# Table of density and density of states near the Fermi level for crystals of space group Amm2

This table holds calculated density and density of states near the Fermi level for 12 crystals of space group Amm2. The calculations used PBEsol and were run in the unnamed plane-wave code. The mean atomic mass is fixed by the formula of each crystal, so it is not an output of the calculations.

```
crystal,mean atomic mass (u),density (g/cm³),DOS within 0.2 eV of the Fermi level (states/eV per atom)
TiAl6Ru3,51.3,6.1,0.42
Al3CoRhRu,57.3,7.6,0.28
Y3Mg3CuAg2,68.8,5.2,0.90
Zr3Ta2CN4,70.4,10.0,0.46
Y2AlFe2Sb,73.0,6.3,1.01
Ta2Co4Si3Ge,75.5,9.9,0.50
Ag5RhMo2,104.3,10.9,0.98
Au4SiPbAs2P2,123.5,10.1,0.36
Au4SiPbSb2P2,132.9,9.7,0.34
Y3Hf3CoHg2,140.3,10.3,1.27
Au4SiPbBi2P2,150.3,10.1,0.36
AgAu2Pt3,181.2,18.9,0.47
```

There is no clear trend linking the density of states near the Fermi level to the density in these results. In this set, Y3Hf3CoHg2 has the highest density of states near the Fermi level and Al3CoRhRu the lowest density of states near the Fermi level, with values of 1.27 states/eV per atom and 0.28 states/eV per atom. Crystals that contain yttrium (3 of them) average 1.06 states/eV per atom in density of states near the Fermi level, while the others average 0.46 states/eV per atom. Along Au4SiPbAs2P2 0.36 states/eV per atom, Au4SiPbSb2P2 0.34 states/eV per atom, Au4SiPbBi2P2 0.36 states/eV per atom, where one element moves down its group, the density of states near the Fermi level follows no steady trend. These results say nothing about whether every crystal here can be made. Some are known only from calculations.